For 7 sheets that contain sulfur, r2SCAN calculations in VASP 6.6.1 yield the band gap and maximum atomic spin moment shown in the table. We relax all structures with LDA before these calculations.

```
crystal,band gap (eV),max. spin moment of an atom (μB)
TaVPtS6,0.000,1.680
MnSnP2SeS5,1.390,4.296
MnSnP2S6,1.479,4.300
TaVPdS6,0.000,1.575
TaVSnS6,0.000,1.490
MnSnP2Se5S,1.184,4.267
MnSnP2Se4S2,1.247,4.275
```

MnSnP2S6 tops the table in maximum atomic spin moment with 4.300 μB. TaVSnS6 sits at the bottom with 1.490 μB. In general, where the maximum atomic spin moment is larger, the band gap is larger too. Splitting the table, the 3 crystals that contain vanadium give a mean maximum atomic spin moment of 1.582 μB, the remaining ones 4.285 μB.